Single layers that contain selenium and their calculated band gap, electron affinity and ionisation energy

For 6 single layers that contain selenium, the band gap, electron affinity and ionisation energy given below were calculated at the revPBE level using GPAW 26.7.0. Prior to these calculations, all structures were relaxed using PBEsol.

<table>
<tr><th>crystal</th><th>band gap (eV)</th><th>electron affinity (eV)</th><th>ionisation energy (eV)</th></tr>
<tr><td>ScBiTeSe2</td><td>0.84</td><td>4.9</td><td>5.753</td></tr>
<tr><td>GeSnSe4</td><td>0.32</td><td>5.3</td><td>5.629</td></tr>
<tr><td>HfSe2</td><td>0.45</td><td>4.9</td><td>5.297</td></tr>
<tr><td>BiSbTeSe2</td><td>0.96</td><td>4.3</td><td>5.284</td></tr>
<tr><td>BiAsTeSe2</td><td>0.76</td><td>4.5</td><td>5.221</td></tr>
<tr><td>Ga3Te2Se</td><td>1.68</td><td>3.4</td><td>5.027</td></tr>
</table>

Ionisation energy and electron affinity broadly go together in this set, with a higher ionisation energy usually matched by a larger electron affinity. The tendency does not hold for ScBiTeSe2 compared with GeSnSe4. Although the ionisation energy of ScBiTeSe2 is higher, 5.753 eV as opposed to 5.629 eV, its electron affinity of 4.9 eV is smaller than the 5.3 eV of GeSnSe4. Of all entries, the ionisation energy is highest for ScBiTeSe2, at 5.753 eV, and lowest for Ga3Te2Se, at 5.027 eV.